Mean nearest-neighbour distance and formation energy of crystals that contain nickel: calculated values

This exercise uses calculated data for 9 crystals that contain nickel. The table gives mean nearest-neighbour distance and formation energy, obtained with PET-OMat-S in UPET 0.3.1.

| crystal | structure | mean nearest-neighbour distance (Å) | formation energy (eV/atom) |
|---|---|---|---|
| CoNiPdRuSi8 | R3m | 2.367 | -0.3417 |
| NiCu2Ru | Cm | 2.522 | 0.1970 |
| Ni3Pt2Ru3 | P4mm | 2.609 | 0.0184 |
| AlCo2Ni | I4/mmm | 2.513 | -0.2460 |
| Ni3P2Cl2 | C2/m | 2.289 | -0.4302 |
| Al2Ni7Sn2 | P-6m2 | 2.421 | -0.2629 |
| MnNiPdGe | F-43m | 2.608 | -0.2332 |
| Cd4Ni3 | C2/m | 2.539 | 0.0964 |
| NiWMo | P3m1 | 2.664 | 0.2799 |

- Look at the column for the formation energy. Its largest entry, 0.2799 eV/atom, is that of NiWMo. Its smallest entry, -0.4302 eV/atom, is that of Ni3P2Cl2.
- Next we compare the formation energy with the mean nearest-neighbour distance. Crystals with a higher formation energy mostly have a larger mean nearest-neighbour distance as well.
- NiCu2Ru and Ni3Pt2Ru3 run against this tendency. Although NiCu2Ru has the higher formation energy (0.1970 eV/atom, compared with 0.0184 eV/atom for Ni3Pt2Ru3), its mean nearest-neighbour distance of 2.522 Å is smaller than the 2.609 Å of Ni3Pt2Ru3.